The work function and density of states near the Fermi level of 15 films with (10-10) faces that contain tungsten, calculated at the PBE level with Quantum ESPRESSO 7.5, are listed in the table.

```
crystal	crystal structure	film	work function (eV)	DOS within 0.2 eV of the Fermi level (states/eV per atom)
TiWN2(10-10)	P-3m1	9.9 Å	3.8	0.4
InW2N3(10-10)	–	8 Å, In at the surface	3.7	0.4
TiWC2(10-10)	R-3m	4.4 Å	4.5	0.4
TaW2N3(10-10)	P-62c	13.0 Å	4.4	0.5
WN(10-10)	–	8 Å, W at the surface	4.3	0.5
W2MoN3(10-10)	P-62m	17.2 Å	4.6	0.6
Nb3WC2(10-10)	–	11 Å, W at the surface	4.1	0.6
Zr2WN3(10-10)	–	8 Å, W at the surface	4.1	0.6
VWN2(10-10)	P-3m1	7.3 Å	4.5	0.7
WMoC2(10-10)	P-3m1	5.1 Å	4.6	0.7
Ta3W2N5(10-10)	–	8 Å, W at the surface	4.5	0.8
TaReW(10-10)	–	8 Å, Re at the surface	4.7	0.9
TaWMo(10-10)	–	8 Å, Mo at the surface	4.0	0.9
TaNbW(10-10)	–	8 Å, Nb at the surface	3.5	1.0
TaW2(10-10)	–	8 Å, W at the surface	4.3	1.0
```

Within this table, the density of states near the Fermi level shows no systematic dependence on the work function.